# Computed density of states near the Fermi level, Fermi velocity and maximum atomic spin moment for a set of crystals that contain arsenic

For 11 crystals that contain arsenic, the density of states near the Fermi level, Fermi velocity and maximum atomic spin moment were calculated with r2SCAN, using VASP. The table collects the results. All calculations start from structures that had been relaxed with PBEsol. Mean atomic masses are given by the formula of each crystal and are not results of the calculations.

| crystal | structure | DOS within 0.2 eV of the Fermi level (states/eV per atom) | mean Fermi velocity (×10⁵ m/s) | mean atomic mass (u) | max. spin moment of an atom (μB) |
|---|---|---|---|---|---|
| Mn2AsN | P-6m2 | 0.6 | 3.12 | 49.70 | 2.166 |
| MnCrAsP | P3m1 | 0.5 | 3.90 | 53.21 | 2.919 |
| Mn2AsP | P-6m2 | 0.5 | 4.06 | 53.94 | 2.914 |
| ScVAs2 | R-3m | 0.8 | 2.14 | 61.44 | 1.946 |
| MnAs | NiAs type | 0.5 | 4.83 | 64.93 | 3.260 |
| CaTiAsI | Pmm2 | 0.3 | 2.43 | 72.44 | 1.496 |
| NbMnAs2 | P-3m1 | 0.7 | 3.35 | 74.42 | 3.090 |
| VMnSbAs | P3m1 | 0.6 | 3.17 | 75.64 | 3.269 |
| Mn2SbAs | P-6m2 | 0.5 | 4.84 | 76.64 | 3.361 |
| Mn2BiAs | P-6m2 | 0.5 | 4.89 | 98.44 | 3.568 |
| DyAs | rock salt | 3.4 | 0.52 | 118.71 | 4.777 |

Of all entries, DyAs shows the largest maximum atomic spin moment and CaTiAsI the smallest maximum atomic spin moment. In general, the mean atomic mass is higher where the maximum atomic spin moment is larger, though not in every case. MnCrAsP and CaTiAsI go against the tendency. With 2.919 μB against 1.496 μB, the maximum atomic spin moment of MnCrAsP is larger, while its mean atomic mass, 53.21 u, is lower than that of CaTiAsI, 72.44 u.